**Crystals of space group P3m1 that contain nitrogen: lattice parameter a and density of states near the Fermi level**

Logged here are 11 crystals of space group P3m1 that contain nitrogen with their lattice parameter a and density of states near the Fermi level, computed at the r2SCAN+D3(BJ) level using VASP. Mean atomic masses are worked out from the formulae alone and are not part of the computed results.

| crystal | mean atomic mass (u) | a (Å) | DOS within 0.2 eV of the Fermi level (states/eV per atom) |
|---|---|---|---|
| AlB2PN2 | 17.9 | 2.58 | 0.1 |
| AlB3P2N2 | 18.7 | 2.60 | 0.2 |
| GaB2PN2 | 25.1 | 2.57 | 0.1 |
| InB3PN3 | 27.5 | 2.78 | 0.3 |
| Ga2B2PN3 | 29.3 | 2.62 | 0.2 |
| InB2PN2 | 32.6 | 2.66 | 0.1 |
| InB2AsN2 | 39.9 | 2.69 | 0.1 |
| In2B2PN3 | 40.5 | 2.70 | 0.2 |
| InB2SbN2 | 47.7 | 2.79 | 0.1 |
| Al2In2SbN3 | 55.9 | 3.21 | 0.1 |
| Ga2SbAsN2 | 60.7 | 3.78 | 0.1 |

The lattice parameter a is largest for Ga2SbAsN2 (3.78 Å) and smallest for GaB2PN2 (2.57 Å). There is a general tendency in the table for a higher mean atomic mass to go with a larger lattice parameter a, although it does not hold for every pair. InB2PN2 goes against this: its mean atomic mass is higher than that of InB3PN3 (32.6 u against 27.5 u), yet its lattice parameter a is smaller (2.66 Å against 2.78 Å). Mean lattice parameter a: 3.26 Å for the 3 crystals that contain antimony, 2.65 Å for all the others.